This table holds calculated band gaps for 11 crystals that contain sulfur. The calculations were done in VASP 6.6.1 at the PBE0 level. We took the crystal structures from an earlier relaxation with PBE. The mean atomic mass in the table is not a result of the calculations. It follows directly from the formula.

```
crystal      structure  mean atomic mass (u)  band gap (eV)
Ba3Sr3Sn2S2      P-4m2                    98           0.86
MgCdHg2Te3S         Pm                   119           1.43
HfSnS4            Imma                    71           1.83
Cd4Se3S          P-43m                    90           2.27
ZrHfS4            Pmmn                    66           2.37
ScInS3        P6_3/mmc                    51           2.54
Sc2S3             C2/m                    37           2.67
Mg4TeSe2S         P3m1                    52           3.11
Na3SbSe2S2        Fmm2                    52           3.12
MgZn3Se2S2        P3m1                    55           3.34
NaCrP2S7            C2                    33           3.58
```

The largest band gap in the table belongs to NaCrP2S7, at 3.58 eV. The smallest belongs to Ba3Sr3Sn2S2, at 0.86 eV. In most cases, the crystals with a higher mean atomic mass are those with a smaller band gap. Compare MgZn3Se2S2 with ScInS3. The mean atomic mass of MgZn3Se2S2 is higher (55 u against 51 u), while its band gap is larger (3.34 eV against 2.54 eV), contrary to the tendency. Na3SbSe2S2 and Sc2S3 form a further exception. Of the two, Na3SbSe2S2 has the higher mean atomic mass, 52 u versus 37 u for Sc2S3. Its band gap, however, is larger: 3.12 eV for Na3SbSe2S2 and 2.67 eV for Sc2S3. Averaged over the 4 crystals that contain selenium, the band gap is 2.96 eV. The remaining crystals give a mean of 2.18 eV.

A word of caution: some of the crystals listed here exist only on paper, and calculations of this kind do not show whether all of them can be made.